Worked example: density of states near the Fermi level and work function of films that contain sulfur

Here 7 films that contain sulfur are compared by their density of states near the Fermi level and work function, each value calculated with r2SCAN as implemented in the unnamed code. Structural relaxation was not part of these runs: it had been done before with PBEsol.

```
crystal          crystal structure                    film  DOS within 0.2 eV of the Fermi level (states/eV per atom)  work function (eV)
V5S4(110)                     I4/m                   6.3 Å                                                      0.958               3.566
Co3Se3S(001)                     –  11 Å, S at the surface                                                      0.812               5.363
Ti3SeS2(010)                    Cm                   8.2 Å                                                      0.633               3.655
CuAsS(001)                    Pnma                   8.0 Å                                                      0.527               4.998
Zr2CS(11-20)              P6_3/mmc                   6.8 Å                                                      0.500               3.207
Pt2TeSe2S(010)                  Cm                   5.7 Å                                                      0.401               5.342
Hf3As2S3(10-10)              P-62m                  18.5 Å                                                      0.114               4.394
```

Comparing density of states near the Fermi level with work function row by row, no consistent pattern appears.